For 12 crystals that contain mercury I calculated the Fermi velocities with LDA, using GPAW. The results are in the table. All structures had been relaxed with PBEsol first, and the calculations here were done on those. The mean atomic mass was not a result of the calculations but followed from the formula.

| crystal | structure | mean atomic mass (u) | mean Fermi velocity (×10⁵ m/s) |
|---|---|---|---|
| Hg3Sb | Pmmm | 180.88 | 10.779 |
| BaHg | CsCl type | 168.96 | 6.965 |
| CuHg3 | Fm-3m | 166.33 | 10.563 |
| CuHg3 | Cu3Au type | 166.33 | 11.118 |
| CuHg3 | I4/mmm | 166.33 | 10.325 |
| HgPd | P4/mmm | 153.50 | 10.025 |
| Au2HgN | P4/mmm | 152.13 | 5.788 |
| HgPbTeS | R3m | 141.86 | 4.981 |
| HgPbSeS | Pmm2 | 129.71 | 6.437 |
| MnHgTeSe | P3m1 | 115.52 | 2.062 |
| MnHgSeS | P3m1 | 91.64 | 1.947 |
| CdHgO2 | P4/mmm | 86.25 | 3.632 |

Crystals with a higher Fermi velocity mostly had a higher mean atomic mass as well. CuHg3 (Fm-3m) and BaHg did not fit this. The Fermi velocity of CuHg3 (Fm-3m) was higher (10.563 ×10⁵ m/s against 6.965 ×10⁵ m/s), but its mean atomic mass was lower, 166.33 u against 168.96 u.